**Table of maximum atomic spin moment and maximum gap near the Fermi level: point defects in crystals that contain tantalum**

The table below lists the maximum atomic spin moment and maximum gap near the Fermi level of 9 point defects in crystals that contain tantalum, as calculated with HSE06 in VASP. The geometries were not relaxed with the method used here but beforehand with PBE.

```
crystal    crystal structure                                                                 defect  max. spin moment of an atom (μB)  max. gap near the Fermi level (eV)
Ta3NbO10                Amm2                             Ta vacancy (site 1 of 3), cell of 27 atoms                             0.906                                 0.7
TaNO                  P2_1/c                                              C-doped, cell of 24 atoms                             0.281                                 1.3
Ta2O5                   Cmmm  Ta vacancy, +1.5% biaxial strain in the (001) plane, cell of 41 atoms                             1.280                                 1.5
ScTaPb2O6               Amm2                                    Ta-on-Pb antisite, cell of 30 atoms                             0.245                                 1.6
Na2TaNbO6                 R3                                              N-doped, cell of 30 atoms                             0.584                                 1.7
TaInO4                  P2/c                                           Ta vacancy, cell of 23 atoms                             0.784                                 1.8
LuScTa2O8                 P2                                             Mo-doped, cell of 24 atoms                             0.836                                 2.1
LuTaO4                  P2/c                                             Ir-doped, cell of 24 atoms                             1.175                                 2.2
Li2TaNbO6                R-3                                             Hf-doped, cell of 40 atoms                             0.072                                 3.9
```

The maximum atomic spin moment ranges from 0.072 μB for Hf-doped Li2TaNbO6 to 1.280 μB for the Ta vacancy in Ta2O5. Ordering the crystals by maximum gap near the Fermi level does not bring any evident order to their maximum atomic spin moment.